## Layer spacing and effective electron mass for a set of sheets that contain germanium

The table lists the layer spacing and effective electron mass of 6 sheets that contain germanium, calculated with r2SCAN+D3(BJ) in VASP 6.6.1.

```
crystal       form  layer spacing (Å)  electron mass (mₑ)
CrGeTe3   2 layers              6.949                0.32
Ge3Sb2O9  2 layers              4.771                1.87
GeAsSe    3 layers              5.994                0.79
GeP       2 layers              6.659                0.29
Ge2CO2    5 layers              6.067                0.30
GeSn2Se6  2 layers              6.204                0.32
```

Across the table, the effective electron mass spans from 0.29 mₑ for GeP up to 1.87 mₑ for Ge3Sb2O9. On the whole, the effective electron mass and the layer spacing move in opposite directions, with a larger effective electron mass mostly matching a smaller layer spacing. CrGeTe3 and Ge2CO2 run against this tendency. CrGeTe3 has the larger effective electron mass of the two (0.32 mₑ against 0.30 mₑ), yet its layer spacing is larger (6.949 Å against 6.067 Å).